## Volume per atom and density across crystals of three elements

For 9 crystals of three elements, volume per atom and density were calculated with PBEsol in the unnamed code and are tabulated below. The mean atomic mass requires no calculation beyond the formula.

| crystal | volume per atom (Å³) | density (g/cm³) | mean atomic mass (u) |
|---|---|---|---|
| Pt2MoSi3 (Pmc2_1) | 14.5 | 10.9 | 95.1 |
| Mn2CoPt (P4/mmm) | 11.6 | 13.0 | 91.0 |
| V12Al3Sn (Fm-3) | 13.8 | 6.1 | 50.7 |
| WMo2O9 (P-3m1) | 13.6 | 5.3 | 43.3 |
| ScInO3 (R3c) | 12.1 | 5.7 | 41.6 |
| Mo3P2C (R32) | 12.8 | 7.8 | 60.3 |
| Hf5TiTe6 (P-62m) | 22.4 | 10.6 | 142.2 |
| FeRu2Sn (Heusler) | 14.5 | 10.8 | 94.2 |
| WSiGe (Fdd2) | 14.1 | 11.1 | 94.9 |

Extremes of volume per atom: Hf5TiTe6 at 22.4 Å³ and Mn2CoPt at 11.6 Å³. Crystals with a higher mean atomic mass mostly have a larger volume per atom as well. Mn2CoPt and WMo2O9 run against this trend. The mean atomic mass of Mn2CoPt is higher (91.0 u against 43.3 u), but its volume per atom is smaller (11.6 Å³ against 13.6 Å³).